**Computed maximum gap near the Fermi level, change in volume per atom, distance to the site's neighbours and substitution energy of silver-doped crystals**

The maximum gap near the Fermi level, change in volume per atom, distance to the site's neighbours and substitution energy of 12 silver-doped crystals, calculated at the r2SCAN level with VASP, are listed in the table.

| crystal | crystal structure | defect | max. gap near the Fermi level (eV) | change in volume (%) | mean distance to neighbours (Å) | substitution energy (eV) |
|---|---|---|---|---|---|---|
| Cu2HgBr4 | I-42m | Ag-doped, cell of 35 atoms | 0.541 | −0.761 | 2.6761 | −0.058 |
| MgZn2CdO4 | Amm2 | Ag-doped, cell of 32 atoms | 0.629 | −0.742 | 2.2140 | 2.692 |
| Cd4Te2SeS | R3m | Ag-doped, cell of 32 atoms | 0.680 | −0.717 | 2.6771 | 1.677 |
| MgGeAs2 | I-42d | Ag-doped, cell of 40 atoms | 0.923 | −0.321 | 2.5728 | 2.057 |
| Al2CdTe4 | I4_1/amd | Ag-doped, cell of 28 atoms | 0.950 | −0.955 | 2.7617 | 1.169 |
| GaCd2CuS4 | I-42m | Ag-doped, cell of 40 atoms | 0.993 | 1.437 | 2.5512 | 0.185 |
| CdSiAs2 | I-42d | Ag-doped, cell of 32 atoms | 1.036 | −0.560 | 2.5838 | 1.187 |
| SrMg2Sb2 | P-3m1 | Ag-doped, cell of 30 atoms | 1.223 | −0.639 | 2.8925 | 1.611 |
| MgCuO2 | P2_1/m | Ag-doped, cell of 32 atoms | 1.256 | 2.259 | 2.3687 | 1.121 |
| Al2CdSe4 | I-4 | Ag-doped, cell of 35 atoms | 2.086 | −0.284 | 2.6124 | 2.002 |
| Mg4ZnO5 | R-3m | Ag-doped, cell of 40 atoms | 2.625 | 1.686 | 2.2473 | 4.077 |
| SiO2 | C2/c | Ag-doped, cell of 24 atoms | 4.537 | 0.538 | 2.0277 | 12.632 |

As a general tendency, crystals whose change in volume per atom is larger also have a larger maximum gap near the Fermi level. An exception is provided by Ag-doped MgCuO2 and Ag-doped SiO2: Ag-doped MgCuO2 has the larger change in volume per atom (2.259 % against 0.538 %), yet its maximum gap near the Fermi level is smaller (1.256 eV against 4.537 eV). The maximum gaps near the Fermi level range from 0.541 eV for Ag-doped Cu2HgBr4 to 4.537 eV for Ag-doped SiO2. A mean maximum gap near the Fermi level of 2.262 eV is found for the 4 crystals that contain oxygen, and of 1.054 eV for the others. The defect energies are calculated for neutral defects, with atoms exchanged with the pure elements.